Computed effective electron mass and mean nearest-neighbour distance of single layers

The table lists effective electron mass and mean nearest-neighbour distance for 7 single layers, calculated at the PBEsol level with VASP.

| crystal | electron mass (mₑ) | mean nearest-neighbour distance (Å) |
|---|---|---|
| CdMoTeO6 | 1.044 | 1.87 |
| Hf2SnSO5 | 0.426 | 2.13 |
| Ga2In2SeS3 | 0.208 | 2.39 |
| Sn2SeS3 | 0.347 | 2.59 |
| MnBiSbTe4 | 0.723 | 2.93 |
| Bi2Te2Se | 0.087 | 3.04 |
| BiTeI | 0.172 | 3.10 |

CdMoTeO6 has the largest effective electron mass in the table (1.044 mₑ), and Bi2Te2Se has the smallest effective electron mass (0.087 mₑ). Crystals with a larger mean nearest-neighbour distance mostly have a smaller effective electron mass, though not without exception. Compare MnBiSbTe4 with Ga2In2SeS3: the mean nearest-neighbour distance is 2.93 Å against 2.39 Å, while the effective electron mass is 0.723 mₑ against 0.208 mₑ, so the effective electron mass of MnBiSbTe4 is larger despite its larger mean nearest-neighbour distance.